For this exercise we computed the band gaps of 7 crystals that contain barium with MS2, using VASP, and collected the results in the following table. Before these calculations, all structures were relaxed with a different method, HSE06. The mean atomic mass is included for comparison. It follows from the formula rather than from any calculation.

```
crystal             mean atomic mass (u)  band gap (eV)
BaCu2O2 (I4_1/amd)                    59           1.46
BaLiCuO2 (Imma)                       48           2.27
BaLi2O2 (I4_1/amd)                    37           3.06
BaLiCuO2 (P-4m2)                      48           2.21
BaSrHf2O6 (Imm2)                      68           4.09
BaSrPb2O6 (Imm2)                      74           0.39
BaSrZr2O6 (Imm2)                      50           3.80
```

The band gap ranges from 0.39 eV for BaSrPb2O6 up to 4.09 eV for BaSrHf2O6. Knowing the band gap of a crystal here tells you little about its mean atomic mass, since the two show no clear connection.